**Point defects in crystals that contain magnesium compared by change in volume per atom and distance to the site's neighbours**

For 16 point defects in crystals that contain magnesium, the change in volume per atom and distance to the site's neighbours listed here come from calculations with r2SCAN, carried out in the unnamed plane-wave code.

```
crystal,crystal structure,defect,change in volume (%),mean distance to neighbours (Å)
MgZn4O5,R3m,8.33% Ga,0.8,1.88
Mg3ZnO4,Pm-3m,"In-doped, cell of 32 atoms",4.4,2.22
Mg2ZnO3,P-3m1,"P-doped, cell of 54 atoms",4.0,2.33
MgCdSe2,P3m1,"I-doped, cell of 36 atoms",2.8,3.01
MgBi2O6,P4_2/mnm,25% As,-6.8,1.86
Mg2BiAsO6,Cmcm,8.33% P,8.8,2.17
MgHgTeSe,R3m,"P-doped, cell of 28 atoms",-1.3,2.48
Mg6Se5S,C2/m,"Sb-doped, cell of 48 atoms",2.0,2.86
Mg2Zn2SiGeS8,C2/m,"Sb-doped, cell of 56 atoms",1.1,2.61
Mg3Zn2S5,I4/mmm,16.7% Ag,0.4,2.61
Mg3Zn2O5,Immm,"In-doped, cell of 50 atoms",2.6,2.19
MgZn4Te5,R3m,"Sb-doped, cell of 30 atoms",-0.2,2.60
MgTe,R3m,"P-doped, cell of 24 atoms",-2.4,2.54
MgSiO3,Cmcm,25% Bi,28.4,2.37
MgGa2GeN4,I-4,"Si-doped, cell of 40 atoms",0.0,1.77
MgGeP2,I-42d,"Be-doped, cell of 40 atoms",-2.1,2.27
```

The largest change in volume per atom in the table belongs to MgSiO3 with 25% Bi, at 28.4 %, while MgBi2O6 with 25% As sits at the other end with −6.8 %. Knowing the distance to the site's neighbours of a crystal here says little about its change in volume per atom, as the two do not follow each other in any clear way. A near tie in distance to the site's neighbours (2.33 Å for P-doped Mg2ZnO3, 2.37 Å for MgSiO3 with 25% Bi) does not carry over to the change in volume per atom, which is 4.0 % for P-doped Mg2ZnO3 and 28.4 % for MgSiO3 with 25% Bi.